Below are maximum atomic spin moment and maximum gap near the Fermi level for 11 point defects in crystals that contain oxygen. They come from calculations with mBEEF, carried out in VASP. The crystal structures had been relaxed with r2SCAN before these calculations.

| crystal | crystal structure | defect | max. spin moment of an atom (μB) | max. gap near the Fermi level (eV) |
|---|---|---|---|---|
| InGaZnO4 | R3m | Au-doped, cell of 28 atoms | 0.48 | 0.4 |
| LaY2Sc3O9 | Cm | Ca-doped, cell of 30 atoms | 0.55 | 3.6 |
| BiVO4 | I4_1/a | W-doped, cell of 24 atoms | 0.49 | 2.0 |
| SrSnO3 | Imma | 4.17% P | 0.35 | 0.8 |
| ZnSiO3 | R-3 | Ag-doped, cell of 40 atoms | 0.48 | 3.3 |
| ZnO | rock salt | Zn vacancy, cell of 31 atoms | 0.14 | 1.7 |
| Bi2SeO2 | I4/mmm | Nb-doped, cell of 25 atoms | 1.28 | 0.8 |
| ZnGeO3 | Pnma | Ga-doped, cell of 40 atoms | 0.05 | 2.7 |
| BaCu2O2 | I4_1/amd | Ni-doped, cell of 30 atoms | 0.91 | 1.3 |
| LuScB2O6 | R-3 | Sc vacancy, cell of 39 atoms | 0.33 | 4.5 |
| ZrO2 | P2_1/c | Cd-doped, cell of 24 atoms | 0.49 | 3.7 |

The largest maximum gap near the Fermi level in the table belongs to the Sc vacancy in LuScB2O6 (4.5 eV), the smallest to Au-doped InGaZnO4 (0.4 eV). Knowing the maximum gap near the Fermi level of a crystal here says little about its maximum atomic spin moment.